This covers 12 crystals of space group I-4m2 that contain oxygen. The volume per atom, band gap and effective hole mass in the table were all obtained from PBEsol calculations in VASP 6.6.1.

| crystal | volume per atom (Å³) | band gap (eV) | hole mass (mₑ) |
|---|---|---|---|
| Lu2TaNbO8 | 14.0 | 4.2 | 1.49 |
| TaAlSi2O8 | 9.7 | 3.8 | 1.89 |
| LaV2BiO8 | 14.6 | 3.0 | 1.54 |
| LaTaSi2O8 | 11.8 | 3.0 | 1.23 |
| TaNbB2O8 | 8.8 | 3.0 | 1.83 |
| ZrTiGe2O8 | 11.1 | 2.9 | 2.40 |
| YNbSi2O8 | 11.0 | 2.8 | 2.42 |
| TaVBi2O8 | 15.0 | 2.7 | 0.77 |
| LaTi2TaO8 | 13.0 | 2.5 | 1.25 |
| Mg2Zn3O5 | 11.9 | 1.3 | 0.89 |
| InSi2SbO8 | 10.8 | 1.2 | 2.44 |
| Sc3Ti2N3O4 | 11.2 | 0.4 | 0.39 |

There's no clear trend linking the effective hole mass to the band gap among these crystals.